Calculated lattice parameter b and lattice parameter a of crystals of space group Pmc2_1 that contain boron

Listed below are 6 crystals of space group Pmc2_1 that contain boron with their lattice parameter b and lattice parameter a, calculated in UPET at the PET-MAD-S 1.6 level. The mean atomic mass is taken from the formula, not calculated.

```
crystal  b (Å)   a (Å)  mean atomic mass (u)
ScHfB2   5.066  3.1731                  61.3
ZrHfB2   5.052  3.2025                  72.8
GaBP2    6.185  3.4595                  35.6
HfTiB2   4.808  3.1306                  62.0
FeNiB2   3.887  2.9716                  34.0
HfVB2    4.691  3.0991                  62.8
```

Of all entries, GaBP2 has the largest lattice parameter b (6.185 Å) and FeNiB2 the smallest lattice parameter b (3.887 Å). As a tendency, the crystals with the larger lattice parameters b also have the larger lattice parameters a. The tendency does not hold for ScHfB2 compared with ZrHfB2. Although the lattice parameter b of ScHfB2 is larger, at 5.066 Å against 5.052 Å, its lattice parameter a of 3.1731 Å is smaller than the 3.2025 Å of ZrHfB2.